### Crystals that contain hafnium: minimum optical phonon frequency and bulk modulus

Let's start with the table. It has 7 crystals that contain hafnium, and the minimum optical phonon frequency and bulk modulus for each come from calculations with MACE-MPA-0 in MACE.

```json
[
  {"crystal": "HfTa2C3", "structure": "Immm", "min. optical phonon at Γ (cm⁻¹)": 109.92, "bulk modulus (GPa)": 351},
  {"crystal": "ZrHfN2", "structure": "C2/m", "min. optical phonon at Γ (cm⁻¹)": 91.78, "bulk modulus (GPa)": 263},
  {"crystal": "ZrHfGe2O8", "structure": "C2/m", "min. optical phonon at Γ (cm⁻¹)": 64.52, "bulk modulus (GPa)": 195},
  {"crystal": "ZrHfTi2Se8", "structure": "Pm", "min. optical phonon at Γ (cm⁻¹)": 56.19, "bulk modulus (GPa)": 57},
  {"crystal": "Zr2HfSiO8", "structure": "Cmmm", "min. optical phonon at Γ (cm⁻¹)": 55.87, "bulk modulus (GPa)": 199},
  {"crystal": "Zr3HfV2N6", "structure": "P-3m1", "min. optical phonon at Γ (cm⁻¹)": 49.73, "bulk modulus (GPa)": 226},
  {"crystal": "Hf4TeS7", "structure": "R3m", "min. optical phonon at Γ (cm⁻¹)": 42.61, "bulk modulus (GPa)": 38}
]
```

There's a tendency here. Where the minimum optical phonon frequency is higher, the bulk modulus is usually higher as well. Against the trend, ZrHfGe2O8 has a higher minimum optical phonon frequency than Zr3HfV2N6, 64.52 cm⁻¹ against 49.73 cm⁻¹, and a bulk modulus that is lower, 195 GPa against 226 GPa.

Whether all of these crystals can be made is a separate question that calculations of this kind do not answer, since some exist only on paper.